We calculated maximum atomic spin moment, outward shift of the neighbours and defect formation energy for 11 point defects in crystals that contain platinum with PBE in the unnamed plane-wave code, and the results are collected in the table below.

| crystal | crystal structure | defect | max. spin moment of an atom (μB) | mean outward shift of neighbours (Å) | defect formation energy (eV) |
|---|---|---|---|---|---|
| NiPt | P4/mmm | Pt vacancy, cell of 31 atoms | 0.82 | −0.1 | 1.73 |
| FePt | R-3m | Pt vacancy, cell of 31 atoms | 2.98 | −0.1 | 1.76 |
| Fe2Ni2PdPt3 | Cmmm | Fe-on-Pd antisite, cell of 32 atoms | 3.22 | 0.0 | −0.05 |
| FeHgPt2 | P4/mmm | Fe vacancy, cell of 31 atoms | 3.13 | 0.0 | 1.58 |
| NiPt3 | Cu3Au type | Ni-on-Pt antisite, cell of 32 atoms | 0.89 | 0.0 | 0.40 |
| MnPt3 | Cu3Au type | Mn vacancy, cell of 31 atoms | 3.84 | 0.0 | 2.10 |
| Co2Ni3PtSi6 | Pm | Co-on-Si antisite (site 2 of 6), cell of 24 atoms | 0.61 | 0.0 | 1.61 |
| FePt3 | P4/mmm | Fe vacancy, cell of 31 atoms | 3.37 | 0.0 | 0.50 |
| FeNiPt | Cm | Pt-on-Fe antisite (next to 3 Fe, 6 Ni and 3 Pt), cell of 36 atoms | 2.98 | 0.0 | −0.09 |
| FeCoNiPt | P4/mmm | Pt-on-Fe antisite, cell of 32 atoms | 2.96 | 0.0 | 0.41 |
| Cs2PtCl6 | Fm-3m | Cs vacancy, cell of 35 atoms | 0.09 | 0.1 | 5.38 |

The Cs vacancy in Cs2PtCl6 comes out on top for defect formation energy with 5.38 eV, while the Pt-on-Fe antisite in FeNiPt sits at the bottom with −0.09 eV. We could not find any clear link between defect formation energy and maximum atomic spin moment in these results.

The defect formation energy hardly differs between the Fe vacancy in FeHgPt2 (1.58 eV) and the Co-on-Si antisite in Co2Ni3PtSi6 (1.61 eV), while the maximum atomic spin moment clearly does (3.13 μB and 0.61 μB). The 6 crystals that contain nickel have a mean defect formation energy of 0.67 eV, against 2.26 eV for the rest. For the record, the defects carry no charge, and the energies assume atoms are exchanged with the pure elements.